Calculated mean nearest-neighbour distance and estimated Vickers hardness for crystals that contain gallium

The mean nearest-neighbour distance and estimated Vickers hardness in the following table were computed in VASP with LDA, for 16 crystals that contain gallium.

| crystal | structure | mean nearest-neighbour distance (Å) | estimated Vickers hardness (GPa) |
|---|---|---|---|
| Ga2In2SbP3 | Cmm2 | 2.446 | 5.36 |
| Ga4PN3 | P-43m | 2.015 | 12.87 |
| AlGaIn2N4 | Pm | 1.958 | 12.20 |
| Ga2In2SbAs3 | Amm2 | 2.521 | 4.72 |
| GaInN2 | Pmn2_1 | 1.974 | 11.87 |
| GaAlSb2 | P-4m2 | 2.636 | 4.74 |
| Ga3SbAsP | P3m1 | 2.415 | 6.19 |
| GaIn2P3 | I-4m2 | 2.441 | 5.86 |
| AlGa3P2N2 | Cmm2 | 2.054 | 10.27 |
| AlGaIn2Sb4 | P-4m2 | 2.688 | 3.91 |
| Al2GaIn3N6 | P31m | 1.947 | 11.67 |
| Ga3As2P | Imm2 | 2.369 | 7.41 |
| Ga3As2P | P3m1 | 2.384 | 7.36 |
| Ga4SbAs3 | P-43m | 2.467 | 6.22 |
| Ga2AsP | P3m1 | 2.370 | 7.54 |
| Al2Ga2InAs5 | Imm2 | 2.457 | 5.91 |

As a rule, a higher estimated Vickers hardness goes with a smaller mean nearest-neighbour distance in this table, with some exceptions. This does not hold for Ga4PN3 and Al2GaIn3N6. Although Ga4PN3 has a higher estimated Vickers hardness, 12.87 GPa against 11.67 GPa, its mean nearest-neighbour distance of 2.015 Å is larger than the 1.947 Å of Al2GaIn3N6. For the 5 crystals that contain nitrogen, the average estimated Vickers hardness is 11.78 GPa. For all the others it is 5.93 GPa.